**Calculated mean nearest-neighbour distance and ionisation energy: sheets that contain boron**

Let me start with what is in the table: 9 sheets that contain boron and their mean nearest-neighbour distance and ionisation energy, each value from a VASP 6.6.1 calculation with rev-vdW-DF2.

```
crystal,form,mean nearest-neighbour distance (Å),ionisation energy (eV)
B2O3,3 layers,1.3741,7.332
BN,"turned 180°, B over a hollow",1.4488,5.819
InB2N3,2 layers,1.5678,5.664
B2AsN,single layer,1.6002,5.331
BAs,2 layers,1.9565,5.152
BP,"turned 180°, B over a hollow",1.8521,4.861
BSb,single layer,2.1561,4.675
B3P2N,single layer,1.5959,4.553
B2SeC,3 layers,1.7447,4.076
```

Nothing in the table has a mean nearest-neighbour distance above that of BSb, 2.1561 Å, or below that of B2O3, 1.3741 Å. On the whole, ionisation energy and mean nearest-neighbour distance pull in opposite directions, in the sense that crystals whose ionisation energy is higher mostly have a smaller mean nearest-neighbour distance. One exception is BAs against B3P2N: BAs has the higher ionisation energy (5.152 eV against 4.553 eV), yet its mean nearest-neighbour distance is larger, 1.9565 Å against 1.5959 Å.